**Computed density, formation energy and lattice parameter a, crystals of space group P3m1 that contain sulfur**

Calculations with rev-vdW-DF2 in Quantum ESPRESSO 7.5 gave the density, formation energy and lattice parameter a shown below for 10 crystals of space group P3m1 that contain sulfur.

| crystal | density (g/cm³) | formation energy (eV/atom) | a (Å) |
|---|---|---|---|
| Mo4Te6SeS | 7.297 | −0.341 | 3.469 |
| ReSnSe2S2 | 6.770 | −0.139 | 3.503 |
| Nb2SeS3 | 4.953 | −1.121 | 3.360 |
| InGe2SbS5 | 4.585 | −0.439 | 3.852 |
| MoSbS3 | 4.943 | −0.211 | 3.957 |
| Bi4SeS | 8.712 | −0.185 | 4.169 |
| Ge2BiSbS5 | 5.130 | −0.381 | 3.909 |
| Re2Te2SeS | 9.310 | 0.026 | 3.397 |
| Zn3In2S6 | 4.307 | −0.737 | 3.874 |
| Ge2SeS3 | 4.302 | −0.253 | 3.475 |

Of all entries, Bi4SeS has the largest lattice parameter a (4.169 Å). The smallest belongs to Nb2SeS3 (3.360 Å). For these crystals, the lattice parameter a is not a useful indicator of the formation energy. Mean lattice parameter a: 3.562 Å for the 6 crystals that contain selenium, 3.898 Å for the rest.